All values in the table were calculated with r2SCAN in GPAW and give the Fermi velocity, maximum zone-centre phonon frequency without LO shift and Poisson's ratio of 6 crystals that contain palladium.

\begin{tabular}{lrrr}
\hline
crystal & mean Fermi velocity (×10⁵ m/s) & max. phonon at Γ, no LO shift (cm⁻¹) & Poisson's ratio \\
\hline
Mg2Pd (antifluorite) & 10.5 & 264.53 & 0.3511 \\
PdTe (rock salt) & 10.0 & 136.02 & 0.3840 \\
LiPd2Sn (Heusler) & 9.2 & 338.63 & 0.3971 \\
Li2AlPd (F-43m) & 9.0 & 432.86 & 0.3005 \\
LiPd2Ge (Heusler) & 7.7 & 393.62 & 0.3964 \\
YPd3 (Cu3Au type) & 5.3 & 183.62 & 0.3146 \\
\hline
\end{tabular}

The Poisson's ratio is highest for LiPd2Sn (0.3971) and lowest for Li2AlPd (0.3005). The Fermi velocity and the Poisson's ratio show no clear relation in this table.